Survey of mean nearest-neighbour distance, electron affinity and ionisation energy across films that contain sodium

Calculations with PBEsol in VASP provided the mean nearest-neighbour distance, electron affinity and ionisation energy of 8 films that contain sodium, which are presented in the following table.

| crystal | crystal structure | film | mean nearest-neighbour distance (Å) | electron affinity (eV) | ionisation energy (eV) |
|---|---|---|---|---|---|
| Na4Ag2S3(111) | – | 11 Å, Ag at the surface | 2.7496 | 4.706 | 5.40 |
| NaMgAs(101) | P4/nmm | 11.2 Å | 2.7449 | 4.340 | 4.83 |
| Na3AgO2(111) | – | 13 Å, Ag at the surface | 2.3890 | 4.325 | 4.46 |
| NaNbSe2(11-20) | P6_3/mmc | 7.0 Å | 2.6109 | 3.467 | 3.48 |
| NaSbTeSe(11-20) | R3m | 4.2 Å | 2.6870 | 2.952 | 4.51 |
| Na4TlBrCl4(11-20) | R-3m | 4.1 Å | 2.6791 | 2.111 | 6.32 |
| NaBF4(100) | Cmcm | 10.2 Å | 1.5577 | 1.604 | 9.40 |
| K3Na2Cl5(100) | Immm | 8.3 Å | 2.8145 | 1.598 | 5.89 |

The data do not indicate a systematic dependence of the mean nearest-neighbour distance on the electron affinity. K3Na2Cl5(100) shows the largest mean nearest-neighbour distance in the set, 2.8145 Å, while the smallest mean nearest-neighbour distance, 1.5577 Å, is found for NaBF4(100).